For 11 antimony-doped crystals that contain sulfur, the maximum gap near the Fermi level and distance to the site's neighbours given below were calculated with PBE+D3(BJ) in GPAW.

```json
[
  {"crystal": "Se5S", "crystal structure": "C2", "defect": "Sb-doped, cell of 36 atoms", "max. gap near the Fermi level (eV)": 0.39, "mean distance to neighbours (Å)": 2.60},
  {"crystal": "MoTeS", "crystal structure": "P6_3mc", "defect": "Sb-doped, cell of 24 atoms", "max. gap near the Fermi level (eV)": 0.21, "mean distance to neighbours (Å)": 2.81},
  {"crystal": "Ga2SeS", "crystal structure": "R3m", "defect": "Sb-doped, cell of 28 atoms", "max. gap near the Fermi level (eV)": 0.54, "mean distance to neighbours (Å)": 2.61},
  {"crystal": "WSeS", "crystal structure": "P-6m2", "defect": "Sb-doped, cell of 24 atoms", "max. gap near the Fermi level (eV)": 0.68, "mean distance to neighbours (Å)": 2.73},
  {"crystal": "NbSeSBr2", "crystal structure": "C2/m", "defect": "Sb-doped, cell of 30 atoms", "max. gap near the Fermi level (eV)": 0.38, "mean distance to neighbours (Å)": 2.52},
  {"crystal": "SnS2", "crystal structure": "CdI2 type", "defect": "Sb-doped, −1.2% biaxial strain in the (0001) plane, cell of 27 atoms", "max. gap near the Fermi level (eV)": 0.41, "mean distance to neighbours (Å)": 2.61},
  {"crystal": "W2Mo2Se3S5", "crystal structure": "P3m1", "defect": "Sb-doped, cell of 36 atoms", "max. gap near the Fermi level (eV)": 0.25, "mean distance to neighbours (Å)": 2.73},
  {"crystal": "MoSeS", "crystal structure": "P-3m1", "defect": "Sb-doped, cell of 24 atoms", "max. gap near the Fermi level (eV)": 0.36, "mean distance to neighbours (Å)": 2.75},
  {"crystal": "Mo2SeS3", "crystal structure": "P-3m1", "defect": "Sb-doped, cell of 36 atoms", "max. gap near the Fermi level (eV)": 0.24, "mean distance to neighbours (Å)": 2.79},
  {"crystal": "Mo2TeSe2S", "crystal structure": "P3m1", "defect": "Sb-doped, cell of 24 atoms", "max. gap near the Fermi level (eV)": 0.24, "mean distance to neighbours (Å)": 2.77},
  {"crystal": "Pd3P2S8", "crystal structure": "P-3m1", "defect": "Sb-doped, cell of 26 atoms", "max. gap near the Fermi level (eV)": 1.01, "mean distance to neighbours (Å)": 2.40}
]
```

The distance to the site's neighbours broadly decreases as the maximum gap near the Fermi level increases across the table. The trend does not hold for Sb-doped WSeS relative to Sb-doped NbSeSBr2. The maximum gap near the Fermi level is larger for Sb-doped WSeS (0.68 eV) than for Sb-doped NbSeSBr2 (0.38 eV), while the distance to the site's neighbours is larger for Sb-doped WSeS (2.73 Å) than for Sb-doped NbSeSBr2 (2.52 Å). Among these crystals, the distance to the site's neighbours is largest for Sb-doped MoTeS (2.81 Å) and smallest for Sb-doped Pd3P2S8 (2.40 Å).